For 11 crystals that contain sulfur I calculated the effective electron mass and refractive index with r2SCAN, using the unnamed code, and the following table sets out the results.

```
crystal            electron mass (mₑ)  long-wavelength refractive index
Ca2MgS3 (Cc)                    0.347                               1.9
MgS (P6_3mc)                    0.277                               1.9
Lu4SO5 (C2)                     0.389                               2.1
MgCdS2 (P3m1)                   0.221                               2.1
Mg2GaAgS4 (I-42m)               0.242                               2.2
GeSn3S8 (C2)                    0.401                               2.3
Li2Ga2Se3S (C2)                 0.298                               2.3
CdS (wurtzite)                  0.158                               2.3
Mg2GaAuS4 (I-42m)               0.217                               2.3
Y2CdS4 (spinel)                 0.263                               2.4
Th2SN2 (I4/mmm)                 0.865                               2.7
```

If we sort the table by effective electron mass, CdS comes at one end with 0.158 mₑ and Th2SN2 at the other with 0.865 mₑ. In this set, the effective electron mass and the refractive index appear to vary independently of each other.